Crystals that contain aluminium and their volume per atom and Young's modulus

For 12 crystals that contain aluminium, the table gives the volume per atom and Young's modulus. These values come from calculations with PBEsol, carried out in the unnamed code. The mean atomic mass in the table is taken from the formula rather than from the calculations.

| crystal | structure | mean atomic mass (u) | volume per atom (Å³) | Young's modulus (GPa) |
|---|---|---|---|---|
| Al3GaAs2P2 | Pm | 45.31 | 21.555 | 110.6 |
| Al2Ga4PN5 | C2 | 36.16 | 12.386 | 226.6 |
| AlCo2Ge2 | P-3m1 | 58.02 | 13.207 | 190.3 |
| LaAl2BiO6 | P-3m1 | 49.78 | 13.105 | 96.6 |
| TiTaAl4 | Amm2 | 56.12 | 15.659 | 211.7 |
| AlBP2 | P-4m2 | 24.93 | 15.697 | 183.7 |
| Al4Ga2Sb3AsP2 | Pm | 62.46 | 24.832 | 90.2 |
| AlGa3Sb2As2 | Cmm2 | 78.69 | 25.629 | 87.3 |
| Al6Sb3AsP2 | P31m | 55.34 | 24.953 | 85.6 |
| HfZn3Al2Ga | C2/m | 71.19 | 17.540 | 132.8 |
| AlCoNiIr | Pmmm | 84.21 | 11.986 | 234.1 |
| AlGa3In2P6 | P3m1 | 54.30 | 21.883 | 108.3 |

On the whole, crystals with a larger volume per atom have a lower Young's modulus, though there are exceptions. One exception is AlBP2 compared with LaAl2BiO6. Although the volume per atom of AlBP2 is larger, at 15.697 Å³ against 13.105 Å³, its Young's modulus of 183.7 GPa is higher than the 96.6 GPa of LaAl2BiO6. The Young's modulus spans from 85.6 GPa for Al6Sb3AsP2 up to 234.1 GPa for AlCoNiIr.